Here are 18 crystals that contain phosphorus with their volume per atom, density of states near the Fermi level and density. The values come from rev-vdW-DF2 calculations run in CP2K 2026.2.

```
crystal	volume per atom (Å³)	DOS within 0.2 eV of the Fermi level (states/eV per atom)	density (g/cm³)
ScTaP2Cl2 (P2/m)	20.97	0.291	4.735
TaSiP (P4/nmm)	15.18	0.236	8.753
SrCuP (P6_3/mmc)	20.89	0.091	4.826
NbWAsP3 (Cm)	16.11	0.435	7.638
TaCr2WP4 (Amm2)	13.79	0.446	8.919
In2PN (R-3m)	17.16	0.310	6.643
TaBiP2Cl2 (P-6m2)	21.16	0.598	6.836
CdGeAsP (R3m)	25.60	0.358	4.717
WP (wurtzite)	16.32	0.667	10.925
YP (rock salt)	22.61	0.104	4.403
BaCuP (P6_3/mmc)	23.73	0.165	5.407
WPBr (P-6m2)	18.87	0.937	8.647
GaIn3Sb2P2 (R3m)	29.70	0.048	5.029
Sb4PI (P4mm)	31.42	0.506	5.681
LaIrP (I4_1md)	20.80	0.642	9.638
Ga2PN (R-3m)	13.49	0.289	5.677
ZnSiP2 (R3m)	19.56	0.111	3.298
BaPd2P2 (I4/mmm)	19.34	0.412	7.075
```

Crystals with a higher density of states near the Fermi level mostly have a higher density as well, though not in every case. Sb4PI and TaSiP go against this. Sb4PI has the higher density of states near the Fermi level of the two (0.506 states/eV per atom against 0.236 states/eV per atom), yet its density is lower: 5.681 g/cm³ against 8.753 g/cm³. The 4 crystals that contain tungsten have a mean density of states near the Fermi level of 0.621 states/eV per atom, the others one of 0.297 states/eV per atom.